# Calculated transverse speed of sound and lattice parameter a of crystals with the cubic Laves structure

Here we consider 15 crystals with the cubic Laves structure and report their transverse speed of sound and lattice parameter a, which were calculated at the PBEsol level with GPAW.

```
crystal	transverse speed of sound (km/s)	a (Å)
BaAl2	2.792	8.42
LaAl2	3.153	8.07
Au2Bi	1.339	7.97
CaAl2	4.251	7.95
BaPd2	1.858	7.94
ZrCd2	2.406	7.87
NaAu2	1.667	7.84
HfCd2	2.152	7.83
LaPt2	2.167	7.75
ZrMo2	2.627	7.53
ZrZn2	2.785	7.27
HfZn2	2.433	7.23
YNi2	2.659	7.07
TiZn2	3.272	7.02
HfNi2	2.752	6.84
```

In terms of transverse speed of sound, the table spans from Au2Bi, at 1.339 km/s, up to CaAl2, at 4.251 km/s. The transverse speed of sound does not follow the lattice parameter a in any recognizable way across these crystals.

The mean transverse speed of sound is 3.399 km/s among the 3 crystals that contain aluminium and 2.343 km/s among the remaining ones. A consistent decline in transverse speed of sound appears down the group in the series TiZn2 3.272 km/s, ZrZn2 2.785 km/s, HfZn2 2.433 km/s. A similar lattice parameter a does not guarantee a similar transverse speed of sound. For CaAl2 and BaPd2, the lattice parameters a are 7.95 Å and 7.94 Å, while the transverse speeds of sound are 4.251 km/s and 1.858 km/s.